## Calculated outward shift of the neighbours, maximum shift of a host atom and defect formation energy of point defects in crystals that contain silicon

The table below lists the outward shift of the neighbours, maximum shift of a host atom and defect formation energy of 9 point defects in crystals that contain silicon, calculated with MACE-MPA-0 in MACE.

| crystal | crystal structure | defect | mean outward shift of neighbours (Å) | max. shift of a host atom (Å) | defect formation energy (eV) |
|---|---|---|---|---|---|
| Si3Ge3N8 | C2 | Ge vacancy (site 2 of 2), cell of 27 atoms | 0.1 | 0.226 | 8.5 |
| W2Si3Ge | Amm2 | Si-on-W antisite (next to 2 Ge and 8 Si), cell of 36 atoms | 0.1 | 0.081 | 3.7 |
| Ta6AlSiC4 | P-6m2 | Ta vacancy (site 2 of 3), cell of 47 atoms | 0.0 | 0.075 | 3.6 |
| W2MoSi6 | C222 | W-on-Mo antisite, cell of 36 atoms | 0.0 | 0.007 | 0.5 |
| Be4NiSi | F-43m | Be-on-Si antisite, cell of 24 atoms | 0.0 | 0.030 | −0.9 |
| Si2Ge | C2/m | Si-on-Ge antisite, cell of 36 atoms | 0.0 | 0.041 | 0.0 |
| SiGe3 | C2/m | Si-on-Ge antisite (next to 4 Ge), +1% biaxial strain in the (11-20) plane, cell of 32 atoms | 0.0 | 0.060 | 0.0 |
| ZnHgSiSe4 | I-4 | Si-on-Se antisite, cell of 35 atoms | −0.1 | 0.829 | 2.3 |
| LuScSi2O7 | C2 | O vacancy (site 3 of 4), cell of 32 atoms | −0.4 | 0.381 | 5.8 |

As a rule, though not without exceptions, a higher defect formation energy goes together with a larger maximum shift of a host atom in this table. One departure from the trend: the Ge vacancy in Si3Ge3N8 has a higher defect formation energy than the Si-on-Se antisite in ZnHgSiSe4 (8.5 eV versus 2.3 eV), while its maximum shift of a host atom is smaller (0.226 Å versus 0.829 Å). The defect energies are for neutral defects, with atoms exchanged against the pure elements.